For 7 point defects in crystals that contain arsenic I calculated the substitution energy and change in volume per atom with r2SCAN, using the unnamed code. The results are in the table.

```
crystal	crystal structure	defect	substitution energy (eV)	change in volume (%)
Cu3AsS4	I-42m	Si-doped, cell of 32 atoms	-2.1	-1.0
Ga6Sb3As2P	Cm	Sn-doped, cell of 24 atoms	0.7	-0.4
GaIn2AsP2	Cm	Cd-doped, cell of 36 atoms	1.1	-0.2
AlAs	zinc blende	Li-doped, cell of 32 atoms	2.3	0.4
Ga2In2AsN3	R3m	Pb-doped, cell of 32 atoms	2.2	1.5
GaAlAs2	P3m1	Sn-doped, cell of 48 atoms	1.6	1.6
GaAs	zinc blende	Na-doped, cell of 32 atoms	2.4	2.0
```

Na-doped GaAs had the largest change in volume per atom in the table (2.0 %), and Si-doped Cu3AsS4 had the smallest change in volume per atom (-1.0 %). There was a general tendency for a higher substitution energy to go with a larger change in volume per atom. This did not hold for Li-doped AlAs compared with Sn-doped GaAlAs2. With a higher substitution energy of 2.3 eV against 1.6 eV, Li-doped AlAs still had a smaller change in volume per atom, 0.4 % against 1.6 %. All defects were treated as neutral, with energies referenced to exchanging atoms with the pure elements.